Calculated band gap, effective hole mass and effective electron mass for crystals that contain nitrogen

Calculated band gap, effective hole mass and effective electron mass for 6 crystals that contain nitrogen (revPBE, GPAW 26.7.0). The crystal structures used here come from relaxations done with PBEsol. Mean atomic mass comes straight from the formula, not from the calculations.

```
crystal          band gap (eV)  hole mass (mₑ)  mean atomic mass (u)  electron mass (mₑ)
Al2GaIn3N6 (Cm)            0.8             0.4                  46.0                0.13
GaBPN (P3m1)               0.6             0.4                  31.4                0.24
ScInN2 (P-4m2)             1.4             1.1                  46.9                0.28
TaNbN2 (Imm2)              0.4             0.2                  75.5                0.47
YAlGaN3 (P1)               2.5             1.2                  37.9                0.65
BaCSIN (P2_1/m)            3.4             1.0                  64.5                1.18
```

On the whole, crystals with a larger effective hole mass also have a larger band gap, though not without exception. ScInN2 goes against this: its effective hole mass is larger than that of BaCSIN (1.1 mₑ against 1.0 mₑ), yet its band gap of 1.4 eV is smaller than the 3.4 eV of BaCSIN. Range of band gap: from 0.4 eV for TaNbN2 up to 3.4 eV for BaCSIN. Calculated with revPBE, band gaps usually come out smaller than in measurement.